**Single layers that contain sulfur: electron affinity, ionisation energy and band gap**

Listed here are 19 single layers that contain sulfur with their electron affinity, ionisation energy and band gap, calculated at the PBEsol level using GPAW 26.7.0. The crystal structures were relaxed beforehand with a different method, PBE.

| crystal | electron affinity (eV) | ionisation energy (eV) | band gap (eV) |
|---|---|---|---|
| TiSn3SeS7 | 6.02 | 6.5 | 0.5 |
| PtS2 | 4.66 | 6.4 | 1.7 |
| ZrTiPtS6 | 5.29 | 6.2 | 0.9 |
| Hf2SeS3 | 5.28 | 6.1 | 0.9 |
| BiAsS3 | 5.12 | 6.0 | 0.9 |
| Zr2Hf2Se3S5 | 5.29 | 6.0 | 0.7 |
| WMo2S6 | 4.33 | 5.9 | 1.6 |
| Pt3Se4S2 | 4.42 | 5.9 | 1.5 |
| Mo3Se2S4 | 4.18 | 5.7 | 1.6 |
| Zr2Se3S | 5.33 | 5.7 | 0.4 |
| TaReS4 | 4.52 | 5.7 | 1.2 |
| As2Se2S | 3.43 | 5.4 | 2.0 |
| Al7GaTe2Se2S4 | 3.99 | 5.4 | 1.4 |
| BaBiS2F | 4.43 | 5.3 | 0.9 |
| MnFeP2S6 | 4.50 | 5.2 | 0.7 |
| CaBiS2F | 4.18 | 5.1 | 0.9 |
| FeAu2SiS4 | 4.41 | 4.6 | 0.2 |
| Ge4TeS3 | 3.42 | 4.6 | 1.1 |
| Al2SeS2 | 3.59 | 4.1 | 0.5 |

Where one crystal has a larger electron affinity than another, its ionisation energy is in most cases higher too. Compared with PtS2, Zr2Se3S has a larger electron affinity, 5.33 eV against 4.66 eV. Its ionisation energy, however, is lower: 5.7 eV for Zr2Se3S and 6.4 eV for PtS2. MnFeP2S6 and Mo3Se2S4 form another exception. In my results the electron affinity of MnFeP2S6 is 4.50 eV and that of Mo3Se2S4 is 4.18 eV, making it the larger electron affinity of the two. The ionisation energy of MnFeP2S6, however, is 5.2 eV, which is lower than the 5.7 eV found for Mo3Se2S4. The mean ionisation energy is 6.2 eV for the 3 crystals that contain platinum and 5.5 eV for the others. WMo2S6 and FeAu2SiS4 have nearly the same electron affinity (4.33 eV and 4.41 eV), yet their ionisation energies differ clearly: 5.9 eV against 4.6 eV. Of the crystals in the table, TiSn3SeS7 has the highest ionisation energy (6.5 eV) and Al2SeS2 the lowest (4.1 eV).